**Reading a table of maximum lasting d-shell moment and maximum instantaneous d-shell moment for crystals that contain zinc**

We calculated the maximum lasting d-shell moment and maximum instantaneous d-shell moment of 17 crystals that contain zinc with PBEsol+DMFT, running the calculations in w2dynamics. The table gathers the results. The structures used here were relaxed beforehand with r2SCAN, another method. The DMFT results are for the paramagnetic state at 600 K.

<table>
<tr><th>crystal</th><th>max. lasting moment of a d shell (μB)</th><th>max. instantaneous moment of a d shell (μB)</th></tr>
<tr><td>HfZnPd6 (P4/mmm)</td><td>0.04</td><td>0.557</td></tr>
<tr><td>Zn2PdPtO4 (R-3m)</td><td>0.07</td><td>0.827</td></tr>
<tr><td>BaZn2Ni (R3m)</td><td>0.04</td><td>0.862</td></tr>
<tr><td>ZnCuO2 (P4/nmm)</td><td>0.92</td><td>0.961</td></tr>
<tr><td>ZnCuO2 (P4/mmm)</td><td>0.92</td><td>0.963</td></tr>
<tr><td>ZnGa2In2CuO8 (Pm)</td><td>0.93</td><td>0.967</td></tr>
<tr><td>ZnCuGe2O6 (R3)</td><td>0.93</td><td>0.968</td></tr>
<tr><td>ZnCuSn2O6 (R3)</td><td>0.93</td><td>0.970</td></tr>
<tr><td>Hf2ZnCuO6 (R3)</td><td>0.93</td><td>0.971</td></tr>
<tr><td>TiZn2SnO6 (R3)</td><td>0.03</td><td>1.160</td></tr>
<tr><td>VZn2N3 (Cmc2_1)</td><td>0.01</td><td>1.566</td></tr>
<tr><td>TiZn (CsCl type)</td><td>0.20</td><td>1.745</td></tr>
<tr><td>Mg4ZnNi3O8 (P-6m2)</td><td>1.90</td><td>1.923</td></tr>
<tr><td>Mg4Zn3NiO8 (P3m1)</td><td>1.91</td><td>1.933</td></tr>
<tr><td>ZnFe5 (Cmmm)</td><td>2.12</td><td>2.505</td></tr>
<tr><td>ZnAlFe2Co4 (P4/nmm)</td><td>2.51</td><td>2.736</td></tr>
<tr><td>V2Zn5Al (C222)</td><td>2.73</td><td>3.169</td></tr>
</table>

In this table, maximum instantaneous d-shell moment and maximum lasting d-shell moment tend to move in the same direction, with a larger maximum instantaneous d-shell moment in most cases pairing with a larger maximum lasting d-shell moment. The trend breaks for VZn2N3 and ZnCuO2 (P4/nmm): VZn2N3 has a larger maximum instantaneous d-shell moment (1.566 μB, against 0.961 μB for ZnCuO2 (P4/nmm)), but the maximum lasting d-shell moment of VZn2N3 is smaller, at 0.01 μB against 0.92 μB.